# Computed band gap and effective electron mass of crystals that contain carbon

For 11 crystals that contain carbon, band gap and effective electron mass were computed with PBE, using CP2K 2026.2, and are collected below. The geometries used here come from an earlier relaxation with PBEsol. The mean atomic mass is not a calculated result but follows directly from the formula.

```
crystal              band gap (eV)  electron mass (mₑ)  mean atomic mass (u)
Ag2SiSnCO7 (P2_1/m)            1.7               0.441                 40.54
Ag2CO3 (P2_1/m)                0.5               0.762                 45.96
BaSnC2S2N2Cl2 (Pm)             2.5               0.875                 44.31
Na3MnAsCO7 (P2_1/m)            1.3               0.532                 24.83
Si2CO6 (C222)                  5.8               0.550                 18.24
MgCO3 (R-3c)                   5.0               1.192                 16.86
Sn2CN4 (Aea2)                  1.9               0.606                 43.64
Si2SnCO8 (P3m1)                2.7               0.760                 26.24
VAlC2 (R3m)                    0.8               0.662                 25.49
CO2 (P6_3/mmc)                 4.0               0.819                 14.67
CdCO3 (R-3c)                   2.9               0.587                 34.48
```

Of all entries, MgCO3 comes out with the largest effective electron mass (1.192 mₑ) and Ag2SiSnCO7 with the smallest effective electron mass (0.441 mₑ). Knowing the effective electron mass of a crystal here says little about its band gap. The effective electron mass of Ag2CO3 is 0.762 mₑ, close to the 0.760 mₑ of Si2SnCO8, yet the band gap is 0.5 eV for one and 2.7 eV for the other.